# Films with (110) faces, calculated surface energy and mean nearest-neighbour distance

Below are 9 films with (110) faces with their surface energy and mean nearest-neighbour distance. All values were calculated with PET-OMat-S using UPET.

```
crystal         crystal structure    film  surface energy (J/m²)  mean nearest-neighbour distance (Å)
ZrHf2CN2(110)                I4mm   6.8 Å                    1.3                               2.2513
NiSi2(110)               fluorite   9.5 Å                    1.1                               2.3184
CrCo2Si(110)              Heusler   4.0 Å                    2.2                               2.3599
GaCuSe2(110)                I-42d   7.9 Å                    0.3                               2.3864
LiCl(110)               rock salt  14.3 Å                    0.3                               2.4507
Mn2GaCo(110)                F-43m   4.0 Å                    1.8                               2.4965
LiNi2Sn(110)              Heusler   4.2 Å                    0.9                               2.5379
Al3Ni2Au3(110)               P4mm  11.5 Å                    0.8                               2.5642
HfAl(110)                    Cmcm  12.3 Å                    1.9                               2.7447
```

Here mean nearest-neighbour distance and surface energy vary without a clear connection.